### Work function, band gap, mean nearest-neighbour distance and layer spacing of sheets that contain oxygen

The table lists work function, band gap, mean nearest-neighbour distance and layer spacing for 6 sheets that contain oxygen, calculated with r2SCAN+D3(BJ) in VASP.

| crystal | form | work function (eV) | band gap (eV) | mean nearest-neighbour distance (Å) | layer spacing (Å) |
|---|---|---|---|---|---|
| In2O | parallel, In over a deeper In | 4.268 | 0.00 | 2.41 | 6.8417 |
| TiBrO | 2 layers | 4.833 | 0.00 | 2.21 | 7.9343 |
| CuO2 | 4 layers | 7.854 | 0.00 | 1.92 | 4.0031 |
| CoO2 | parallel, O over a deeper O | 8.086 | 0.00 | 1.86 | 4.3372 |
| IrO2 | parallel, O over a deeper O | 6.679 | 0.00 | 2.02 | 4.1895 |
| TiClO | 2 layers | 5.147 | 0.00 | 2.12 | 7.5730 |

The largest layer spacing in the table belongs to TiBrO (7.9343 Å), the smallest to CuO2 (4.0031 Å). Work function and layer spacing tend to move in opposite directions: where work function is larger, layer spacing is usually smaller. Compare TiBrO and In2O: work function is 4.833 eV and 4.268 eV, layer spacing is 7.9343 Å and 6.8417 Å. So TiBrO has the larger work function but the larger layer spacing.